Table of band gaps for crystals of two elements

For 7 crystals of two elements, the band gaps were calculated with SCAN, using VASP 6.6.1, and are collected in the table. All structures had previously been relaxed using r2SCAN. The mean atomic mass was obtained from the formula, not from the calculations.

\begin{tabular}{lrr}
\hline
crystal & mean atomic mass (u) & band gap (eV) \\
\hline
B6P (R-3m) & 14 & 2.688 \\
SiC (P3m1) & 20 & 2.174 \\
MoSi2 (P6\_222) & 51 & 0.245 \\
Si5Sn3 (P3m1) & 62 & 0.000 \\
Pd2As (Cmc2\_1) & 96 & 0.000 \\
TlSe (I4/mcm) & 142 & 0.358 \\
AuPd (Imm2) & 152 & 0.000 \\
\hline
\end{tabular}

Where the mean atomic mass is higher, the band gap is usually smaller. Not all crystals follow this pattern. For TlSe, the mean atomic mass is 142 u and thus higher than the 62 u of Si5Sn3, while the band gap of TlSe (0.358 eV) is larger than that of Si5Sn3 (0.000 eV).